The table lists the ionisation energy and band gap of 19 single layers, calculated with PBEsol in GPAW. Structural relaxation preceded these calculations and used PBE.

```
crystal	ionisation energy (eV)	band gap (eV)
MnBiSbTe4	4.6	0.49
As2Te3	4.8	0.53
Sc2SnTe4	5.2	0.60
Hf4Se5S3	5.7	0.64
ZrHfSe2S2	5.9	0.68
GeBiSbTe3Se	5.1	0.70
GeSb2Te4	4.8	0.82
GeTe	4.4	0.91
WMoTe4	4.8	1.03
WMoTe2Se2	5.0	1.23
PtSnS4	6.2	1.27
MgSnP2S6	5.8	1.85
ScBiS3	6.6	2.02
SnPbCl4	6.8	2.38
ZnGeCl6	7.7	2.50
LiScCl4	7.9	3.06
LiGaCl4	7.8	3.25
LiInCl4	8.0	3.39
ScCl3	8.2	3.86
```

ScCl3 has the highest ionisation energy in the table (8.2 eV). The lowest belongs to GeTe (4.4 eV). A higher ionisation energy mostly goes with a larger band gap. One exception is Sc2SnTe4. It has a higher ionisation energy than GeTe, 5.2 eV against 4.4 eV, but a smaller band gap, 0.60 eV against 0.91 eV. Averaged over the 6 crystals that contain chlorine, the ionisation energy is 7.7 eV, against 5.3 eV for the rest.